Crystals of the NiAs type that contain nitrogen: calculated lattice parameter a and formation energy

The table lists the lattice parameter a and formation energy of 6 crystals of the NiAs type that contain nitrogen. We calculate all values with MACE-MPA-0 in MACE.

| crystal | a (Å) | formation energy (eV/atom) |
|---|---|---|
| PaN | 3.4494 | -1.24 |
| ScN | 3.1206 | -1.68 |
| GaN | 2.9858 | 0.02 |
| WN | 2.8181 | -0.22 |
| VN | 2.8002 | -0.97 |
| BN | 2.5121 | 0.36 |

A higher formation energy mostly goes with a smaller lattice parameter a in this set. One exception is GaN: its formation energy is higher than that of VN (0.02 eV/atom against -0.97 eV/atom), yet its lattice parameter a is larger (2.9858 Å against 2.8002 Å). The lattice parameter a ranges from 2.5121 Å for BN to 3.4494 Å for PaN.